**Crystals that contain silicon: density and volume per atom**

This table reports calculated density and volume per atom for 6 crystals that contain silicon. The calculations were made with rigid-ion Morse in LAMMPS 22 Jul 2025.

| crystal | structure | density (g/cm³) | volume per atom (Å³) |
|---|---|---|---|
| Ti3SiO8 | Immm | 4.174 | 9.9 |
| TiSi3O8 | P-3m1 | 1.952 | 18.4 |
| ZrSiGeSnO8 | Imm2 | 5.675 | 10.7 |
| Li2ZnSi2O6 | P2 | 2.716 | 12.9 |
| Si3GeSn4O16 | Pmm2 | 5.947 | 10.3 |
| SiO2 | P4_12_12 | 2.506 | 13.3 |

The volume per atom ranges from 9.9 Å³ for Ti3SiO8 to 18.4 Å³ for TiSi3O8. Where one crystal has a higher density than another, its volume per atom is in most cases smaller. The tendency does not hold for ZrSiGeSnO8 and Ti3SiO8. The density is 5.675 g/cm³ for ZrSiGeSnO8 and 4.174 g/cm³ for Ti3SiO8, so it is higher for ZrSiGeSnO8, whereas the volume per atom of ZrSiGeSnO8 (10.7 Å³) is larger than that of Ti3SiO8 (9.9 Å³). ZrSiGeSnO8 has a larger volume per atom than Ti3SiO8 but is still denser, since its atoms are heavier on average (36.6 u against 25.0 u).